**Films that contain nitrogen: electron affinity and band gap**

The table contains 9 films that contain nitrogen together with their electron affinity and band gap, which were calculated with MS2 in GPAW. All crystals had first been relaxed with PBEsol, and these structures were then used for the calculations.

```
crystal	crystal structure	film	electron affinity (eV)	band gap (eV)
In2BN3(110)	–	11 Å, B at the surface	5.84	0.28
Ga3As2N(11-20)	P3m1	5.6 Å	4.44	0.78
InN(110)	–	11 Å, In at the surface	4.82	0.48
Ga2PN(11-20)	R3m	5.3 Å	4.43	0.95
AlGa2As2N(100)	I-4m2	3.7 Å	4.36	0.63
ZnGeN2(010)	Pna2_1	9.6 Å	4.31	1.77
GaN(110)	zinc blende	9.5 Å	4.13	1.79
Ga5B2N7(110)	–	11 Å, B at the surface	4.83	1.53
BN(10-10)	wurtzite	13.2 Å	2.28	4.32
```

I found that a larger electron affinity usually went together with a smaller band gap. The trend was broken by Ga5B2N7(110) and AlGa2As2N(100): although the electron affinity of Ga5B2N7(110) (4.83 eV) was larger than that of AlGa2As2N(100) (4.36 eV), its band gap (1.53 eV) was larger than that of AlGa2As2N(100) (0.63 eV). The largest electron affinity in the table was found for In2BN3(110), at 5.84 eV, while the smallest electron affinity was that of BN(10-10), at 2.28 eV.